Films with (11-20) faces that contain sulfur: mean nearest-neighbour distance and surface energy

The table below lists the mean nearest-neighbour distance and surface energy of 10 films with (11-20) faces that contain sulfur, calculated with Stillinger-Weber in LAMMPS 22 Jul 2025.

| crystal | crystal structure | film | mean nearest-neighbour distance (Å) | surface energy (J/m²) |
|---|---|---|---|---|
| Hg3TeS2(11-20) | P3m1 | 6.6 Å | 2.58 | 0.527 |
| Cd4Te2SeS(11-20) | R3m | 11.0 Å | 2.65 | 0.636 |
| ZnHg2SeS2(11-20) | P3m1 | 10.4 Å | 2.47 | 0.682 |
| ZnHgTeS(11-20) | R3m | 8.6 Å | 2.47 | 0.683 |
| CdHg4S5(11-20) | R3m | 8.3 Å | 2.53 | 0.713 |
| CdHgS2(11-20) | P3m1 | 8.3 Å | 2.53 | 0.790 |
| CdS(11-20) | wurtzite | 6.2 Å | 2.53 | 0.919 |
| Zn2SeS(11-20) | P3m1 | 9.9 Å | 2.38 | 1.038 |
| Zn4HgS5(11-20) | R3m | 7.7 Å | 2.36 | 1.041 |
| Zn4CdS5(11-20) | R3m | 7.7 Å | 2.35 | 1.106 |

The surface energy ranges from 0.527 J/m² for Hg3TeS2(11-20) up to 1.106 J/m² for Zn4CdS5(11-20). We can see a general tendency here: where the mean nearest-neighbour distance is larger, the surface energy is mostly lower. The tendency does not hold for CdHgS2(11-20) and ZnHg2SeS2(11-20). With a larger mean nearest-neighbour distance (2.53 Å against 2.47 Å), CdHgS2(11-20) still has a higher surface energy (0.790 J/m² against 0.682 J/m²). Splitting the table into the 3 crystals that contain tellurium and those that do not, we find mean values of the surface energy of 0.615 J/m² and 0.898 J/m² respectively.